We calculated the substitution energy and gap between filled and empty levels of 9 point defects in crystals that contain fluorine with PBE in Quantum ESPRESSO. The results are collected in the table below.

```
crystal    crystal structure                      defect  substitution energy (eV)  gap between filled and empty levels (eV)
AlF3                    Cmcm  Cd-doped, cell of 24 atoms                      8.96                                     0.000
AlTlF4                I4/mcm  Ge-doped, cell of 24 atoms                      6.50                                     0.174
KAuF4                 I4/mcm  Se-doped, cell of 24 atoms                      3.39                                     0.366
Rb2KGaF6               Fm-3m  Cs-doped, cell of 40 atoms                      0.96                                     5.721
NaYF4                   R-3m  Sc-doped, cell of 24 atoms                      0.89                                     5.973
K2PtF6                 P-3m1  Cs-doped, cell of 54 atoms                      0.07                                     2.515
Cs2NaInF6              Fm-3m   K-doped, cell of 40 atoms                      0.05                                     5.330
Na2CaOF2              P4/mmm  Li-doped, cell of 24 atoms                     −0.36                                     2.235
CsCdF3      cubic perovskite  Ba-doped, cell of 40 atoms                     −1.41                                     0.000
```

In this table, the substitution energy and the gap between filled and empty levels show no clear relation. Cd-doped AlF3 has the highest substitution energy, 8.96 eV. Ba-doped CsCdF3 has the lowest, −1.41 eV. All defects here carry no charge. Their energies refer to atoms exchanged with the pure elements.